# Computed lattice parameter a and bulk modulus across crystals of space group I-42m that contain nitrogen

Runs with PET-OMat-S in UPET 0.3.1 give the lattice parameter a and bulk modulus of 7 crystals of space group I-42m that contain nitrogen shown below.

```
crystal      a (Å)  bulk modulus (GPa)
Al2GaBN4     4.274              214.66
HfZnGa2N4    4.629              152.06
ZnGa2SnN4    4.666              145.88
Al2Ga2PN3    4.750              137.59
AlGaIn10N12  4.945              126.83
K2Li2HfTiN4  5.192               61.30
Al2Ga2P3N    5.252               93.05
```

- The highest bulk modulus belongs to Al2GaBN4 (214.66 GPa), the lowest to K2Li2HfTiN4 (61.30 GPa).
- As a rule, where the lattice parameter a is larger, the bulk modulus is lower.
- Compare Al2Ga2P3N with K2Li2HfTiN4: the lattice parameter a of Al2Ga2P3N is larger at 5.252 Å (against 5.192 Å), but its bulk modulus of 93.05 GPa is higher than the 61.30 GPa of K2Li2HfTiN4.